### Computed maximum atomic spin moment and mean nearest-neighbour distance for crystals that contain nickel

For 9 crystals that contain nickel, I ran PBEsol calculations in VASP and collected the maximum atomic spin moment and mean nearest-neighbour distance in the table below. The mean atomic mass is not a calculated result. It follows directly from the chemical formula.

```
crystal	structure	max. spin moment of an atom (μB)	mean nearest-neighbour distance (Å)	mean atomic mass (u)
NiPtRh6	P-6m2	0.835	2.6577	109
Ni2AgAu	Pmm2	0.361	2.6611	106
MnFe3Ni2Pt2	Amm2	3.195	2.5383	91
NaSmNi4Si2	P-6m2	5.386	2.4437	58
Fe2CoNi2	P4/m	2.576	2.4552	58
FeNiN	P4/mmm	2.096	1.8750	43
Fe3NiB2	Fmm2	1.974	2.1181	41
FeNiO2	C2/m	3.306	2.0594	37
MgNi2O4	spinel	0.747	1.9442	29
```

The mean nearest-neighbour distance ranges from 1.8750 Å for FeNiN up to 2.6611 Å for Ni2AgAu. There is a tendency for the mean atomic mass to be higher where the mean nearest-neighbour distance is larger. The trend breaks for FeNiO2 and FeNiN. Although FeNiO2 has the larger mean nearest-neighbour distance of the two (2.0594 Å and 1.8750 Å), its mean atomic mass is lower, at 37 u against 43 u.